**The density of states near the Fermi level and work function of films with (111) faces**

Each row of the table is one of 14 films with (111) faces. The density of states near the Fermi level and work function are given for each. The calculations used PBE and were run in Quantum ESPRESSO.

| crystal | crystal structure | film | DOS within 0.2 eV of the Fermi level (states/eV per atom) | work function (eV) |
|---|---|---|---|---|
| Au3Pt2(111) | – | 12 Å, Pt at the surface | 0.6 | 5.742 |
| Ni3Au3Pd2(111) | – | 8 Å, Au at the surface | 1.2 | 5.296 |
| Au(111) | fcc | 16.8 Å | 0.3 | 5.117 |
| FeNi3(111) | – | 10 Å, Ni at the surface | 0.8 | 5.049 |
| Ni3Pd(111) | – | 8 Å, Ni at the surface | 1.8 | 5.015 |
| Fe2Co3Ni3(111) | – | 8 Å, Co at the surface | 1.0 | 5.003 |
| TaCo3(111) | Cu3Au type | 6.3 Å | 1.7 | 4.943 |
| Ru(111) | fcc | 8.8 Å | 1.7 | 4.920 |
| Be2B(111) | – | 11 Å, Be at the surface | 0.3 | 4.531 |
| MnZn3(111) | Cu3Au type | 8.8 Å | 0.6 | 4.375 |
| TiH2(111) | fluorite | 10.2 Å | 0.7 | 4.157 |
| GaInAu(111) | – | 7 Å, In at the surface | 0.4 | 3.786 |
| Nb(111) | bcc | 8.6 Å | 1.3 | 3.774 |
| Ti3H4I2(111) | – | 8 Å, I at the surface | 0.5 | 2.839 |

Look at the work function and density of states near the Fermi level columns side by side. No clear trend appears in this set. A similar work function does not mean a similar density of states near the Fermi level. Fe2Co3Ni3(111) and Ru(111) show this. The work function is 5.003 eV against 4.920 eV, but the density of states near the Fermi level is 1.0 states/eV per atom against 1.7 states/eV per atom.